The following values of the distance to the site's neighbours and substitution energy refer to 13 antimony-doped crystals and were obtained from r2SCAN+D3(BJ)-ATM calculations performed with the unnamed code.

```
crystal,crystal structure,defect,mean distance to neighbours (Å),substitution energy (eV)
PdBi2,I4/mmm,"Sb-doped, −1.2% biaxial strain in the (001) plane, cell of 27 atoms",3.375,-0.02
LiTaO3,R3c,"Sb-doped, cell of 70 atoms",1.982,5.46
ZrO2,P2_1/c,"Sb-doped, cell of 48 atoms",2.204,8.06
SiC,P6_3mc,"Sb-doped, cell of 32 atoms",2.056,5.18
ZrGeTe4,Cmc2_1,"Sb-doped, cell of 36 atoms",2.920,0.96
BP,wurtzite,"Sb-doped, cell of 72 atoms",2.154,2.65
WSi2,P6_222,"Sb-doped, cell of 27 atoms",2.711,3.57
In6As5P,P3m1,"Sb-doped, cell of 48 atoms",2.754,0.55
TiTaCN,R3m,"Sb-doped, cell of 28 atoms",2.216,6.37
PtTeS,P-3m1,"Sb-doped, cell of 24 atoms",2.660,0.11
GaS,P6_3/mmc,"Sb-doped, cell of 32 atoms",2.610,2.98
Sr3Ti2O7,I4/mmm,"Sb-doped, cell of 48 atoms",1.957,6.54
TiTe2,CdI2 type,"Sb-doped, cell of 27 atoms",2.933,2.79
```

Taken as a whole, the data suggest that a larger distance to the site's neighbours is usually accompanied by a lower substitution energy. One departure from this pattern concerns Sb-doped TiTe2 and Sb-doped PtTeS. The distance to the site's neighbours of Sb-doped TiTe2 is larger (2.933 Å against 2.660 Å), while its substitution energy is higher (2.79 eV against 0.11 eV). All defects considered here are neutral. Their energies are given for exchange of atoms with the pure elements.